The ionisation energy, electron affinity and band gap of films that contain indium

Calculations with rev-vdW-DF2 in CP2K gave the ionisation energy, electron affinity and band gap of 10 films that contain indium, which are collected in the table below. The structures used here had previously been relaxed with PBE.

| crystal | crystal structure | film | ionisation energy (eV) | electron affinity (eV) | band gap (eV) |
|---|---|---|---|---|---|
| Ga4InAs2P3(11-20) | R3m | 8.0 Å | 5.18 | 3.99 | 1.2 |
| Al2InP3(100) | Cmc2_1 | 6.0 Å | 5.89 | 4.55 | 1.3 |
| InAuTeSe(11-20) | R3m | 6.8 Å | 5.00 | 4.77 | 0.2 |
| Sc4InN5(010) | Immm | 4.6 Å | 4.15 | 3.09 | 1.1 |
| In5As3P2(11-20) | R3m | 6.5 Å | 5.18 | 4.60 | 0.6 |
| InBP2(11-20) | R3m | 7.4 Å | 5.19 | 4.55 | 0.6 |
| SrIn2P2(11-20) | P6_3/mmc | 8.3 Å | 3.84 | 3.50 | 0.3 |
| ScInS3(10-10) | P6_3/mmc | 7.2 Å | 6.30 | 5.34 | 1.0 |
| AlInAsP(11-20) | P3m1 | 10.3 Å | 5.27 | 4.16 | 1.1 |
| InTe(101) | I4/mcm | 8.3 Å | 4.59 | 4.07 | 0.5 |

Of the crystals in the table, ScInS3(10-10) had the highest ionisation energy, at 6.30 eV, and SrIn2P2(11-20) the lowest, at 3.84 eV. Crystals with a larger electron affinity tended to have a higher ionisation energy as well. This tendency did not hold for InAuTeSe(11-20) and AlInAsP(11-20). Although InAuTeSe(11-20) had the larger electron affinity (4.77 eV against 4.16 eV), its ionisation energy of 5.00 eV was lower than the 5.27 eV of AlInAsP(11-20).